# Table: effective hole mass and band gap of crystals that contain sulfur

Below are the effective hole mass and band gap of 8 crystals that contain sulfur. None of these values is measured: each was calculated with r2SCAN, using VASP 6.6.1. The geometries come from an earlier relaxation with rev-vdW-DF2.

| crystal | structure | hole mass (mₑ) | band gap (eV) |
|---|---|---|---|
| ZrTi2S6 | P-3m1 | 0.6 | 0.311 |
| GeSn4Se8S2 | P3m1 | 1.0 | 0.318 |
| Ge2Sn2Te2SeS | Pm | 0.2 | 0.473 |
| VReW2S8 | Imm2 | 0.8 | 0.650 |
| GeBi2Sb2S7 | P3m1 | 0.4 | 0.678 |
| Sn2SeS | Pmn2_1 | 0.2 | 0.833 |
| PbSnS2 | R3m | 0.4 | 0.998 |
| AsS | C2/c | 0.7 | 1.638 |

The largest band gap here is that of AsS, 1.638 eV, and the smallest is found for ZrTi2S6, 0.311 eV. The effective hole mass and the band gap do not appear to be related in any clear way for these crystals.